Mean nearest-neighbour distance and lattice parameter c of crystals of space group P-1

The table below lists mean nearest-neighbour distance and lattice parameter c for 11 crystals of space group P-1, calculated with CHGNet 0.3.0 in the chgnet package.

```
crystal     mean nearest-neighbour distance (Å)   c (Å)
SiGe2SnO8                                1.8584  5.3329
TaVO5                                    1.8305  6.6792
TaNb2VO8                                 2.0220  5.7440
LiMnO2                                   2.0030  5.1136
MnCuO2                                   1.8724  5.8838
NaMnO2                                   2.0712  5.6133
ZrHfTi2O8                                1.9934  5.6787
AlCu                                     2.4779  6.4891
AlPbH2O2F3                               1.4868  7.0062
Al2Fe3Si3                                2.3122  7.4225
TaNbV2O8                                 1.9975  5.6868
```

Across these crystals, the lattice parameter c does not follow the mean nearest-neighbour distance in any obvious way. The largest mean nearest-neighbour distance in the table belongs to AlCu (2.4779 Å), the smallest to AlPbH2O2F3 (1.4868 Å). The mean nearest-neighbour distance hardly separates SiGe2SnO8 (1.8584 Å) from TaVO5 (1.8305 Å), while the lattice parameter c does: 5.3329 Å compared with 6.6792 Å.